### The band gap and ionisation energy of films that contain selenium

For 13 films that contain selenium, the band gap and ionisation energy given below were calculated with HSEsol using VASP. The crystal structures were relaxed beforehand with r2SCAN.

```
crystal            crystal structure    film  band gap (eV)  ionisation energy (eV)
Zn5TeSeS3(010)                  Imm2   3.9 Å           2.78                    5.72
MgZn3CdSe5(100)                 Imm2   8.2 Å           2.70                    6.39
InAgSe2(110)                   I-42d   6.4 Å           2.23                    6.35
MgCdSe2(11-20)                  R-3m   3.9 Å           2.11                    5.98
ZnHgTeSe(11-20)                  R3m   8.6 Å           1.68                    5.92
Cd2Pb3Se5(010)                  C2/m  12.0 Å           1.64                    5.17
InCuSe2(110)                   I-42d   6.1 Å           1.56                    5.91
Cd2Hg3Te3Se2(010)                 Cm   9.2 Å           1.53                    5.77
GeSnTeSe(11-20)                  R3m   4.2 Å           1.38                    5.18
GeSn2Te2Se(11-20)               P3m1   8.5 Å           1.15                    5.14
NaCrSe2(11-20)                  R-3m   7.3 Å           0.95                    5.11
MgZnSe2(10-10)                  R-3m   4.4 Å           0.89                    5.02
HfSiSe(100)                   P4/nmm   7.2 Å           0.20                    4.82
```

The band gap ranges from 0.20 eV for HfSiSe(100) to 2.78 eV for Zn5TeSeS3(010). In most pairs of crystals, the one whose band gap is larger also has the higher ionisation energy.

One departure from the trend concerns Zn5TeSeS3(010) and MgCdSe2(11-20). The band gap is 2.78 eV for Zn5TeSeS3(010) and 2.11 eV for MgCdSe2(11-20), while the ionisation energy is 5.72 eV and 5.98 eV respectively, so the ionisation energy of Zn5TeSeS3(010) is lower. Another counterexample is Cd2Pb3Se5(010), whose band gap is larger than that of Cd2Hg3Te3Se2(010) (1.64 eV against 1.53 eV), while its ionisation energy, at 5.17 eV, is lower than the 5.77 eV of Cd2Hg3Te3Se2(010).